The table lists the mean nearest-neighbour distance and density of 15 crystals of space group R3m that contain selenium, calculated with PET-OMat-S+D3(BJ) in UPET. The formula alone fixes the mean atomic mass, so this column is not a calculated result.

```
crystal,mean atomic mass (u),mean nearest-neighbour distance (Å),density (g/cm³)
Zn2SeS,60,2.3597,4.77
Al2SeS,41,2.3842,3.00
ZnSe,72,2.4508,5.28
WSeS,98,2.4514,8.74
GaSe,74,2.4647,5.04
ZnCdSe2,84,2.5033,5.45
MgCdSe2,74,2.5924,4.49
LiScTeSe,65,2.6149,3.90
YInSe2S,79,2.7091,5.13
In2TeSe,109,2.7568,5.64
Cd4Te3Se,114,2.7574,5.71
ScBiTeSe2,108,2.8224,6.66
MnBi2Te2Se2,127,2.8722,7.45
BiSbTeSe2,123,2.9073,7.02
BiSb3Te4Se2,124,2.9965,6.77
```

Of all entries, WSeS reaches the highest density (8.74 g/cm³), while Al2SeS shows the lowest (3.00 g/cm³). Where the density is higher, the mean atomic mass is mostly higher too. Counter to this tendency, the mean atomic mass of WSeS (98 u) is lower than that of Cd4Te3Se (114 u), even though the density of WSeS is higher (8.74 g/cm³ vs 5.71 g/cm³). Cd4Te3Se is less dense than WSeS even though its atoms are heavier on average. They occupy more space (33.14 Å³ per atom against 18.68 Å³), and that explains the result.